Listed are 11 point defects in crystals that contain nitrogen and their defect formation energy and density of states near the Fermi level. The calculations used PBE and were carried out in VASP.

```
crystal    crystal structure                                                                                            defect  defect formation energy (eV)  DOS within 0.4 eV of the Fermi level (states/eV per atom)
Fe8CN                  Fm-3m                                                                       N vacancy, cell of 39 atoms                         0.796                                                       1.08
Fe3Mo3N                Fd-3m                                                                 Mo interstitial, cell of 29 atoms                         5.146                                                       0.99
ZrTi7N4                 Amm2                                                         N vacancy (site 1 of 3), cell of 23 atoms                         4.277                                                       0.66
Ti2AlN              P6_3/mmc                                                                      Al vacancy, cell of 31 atoms                         3.107                                                       0.56
ZrTiNbN3                I4mm  N vacancy (next to 4 Nb, 1 Ti and 1 Zr), −1% biaxial strain in the (001) plane, cell of 29 atoms                         1.774                                                       0.40
HfNbCN                P4/mmm                                                                       N vacancy, cell of 31 atoms                         2.908                                                       0.36
HfTi2N3               I4/mmm                                                                      Hf vacancy, cell of 29 atoms                         2.939                                                       0.34
ZrN                   I4/mmm                           H interstitial, +3% biaxial strain in the (001) plane, cell of 33 atoms                         1.229                                                       0.33
ZrHf4NbN6               P3m1                                                 Nb-on-Hf antisite (site 3 of 4), cell of 36 atoms                         1.444                                                       0.33
ZrTiN2                 P-6m2                                                                      Zr vacancy, cell of 35 atoms                         3.525                                                       0.33
Hf2TiCN2                P3m1                                                         N vacancy (site 1 of 4), cell of 35 atoms                         2.871                                                       0.30
```

Knowing the defect formation energy of a crystal here says little about its density of states near the Fermi level.